The table lists the band gaps of 12 crystals that contain cadmium, calculated with HSE06 in VASP. Unlike the other columns, the mean atomic mass was derived from the formula.

```
crystal	structure	band gap (eV)	mean atomic mass (u)
CdAu2SnS4	I-42m	0.310	94.16
GaCdAsS	R3m	1.409	72.28
GaCdAsSe	R3m	1.010	84.01
Ga2CdSnAs4	I-42m	0.567	83.78
TaCd2N3	C2/m	2.177	74.63
LiAlCd2Te4	I-42m	2.385	96.14
Cd4SiGe3As4P4	P1	1.298	69.95
Sr2MgCd3Bi2Sb2	Cm	0.575	119.83
AlGa2Cd3Sb3Te3	Cm	0.960	104.31
GaInCdTe4	I-4	1.777	115.34
CdGeN2	Pna2_1	2.348	53.26
MnCdTe2	P-4m2	1.600	105.64
```

The band gap ranges from 0.310 eV for CdAu2SnS4 to 2.385 eV for LiAlCd2Te4. No clear relation between the mean atomic mass and the band gap is apparent in this table.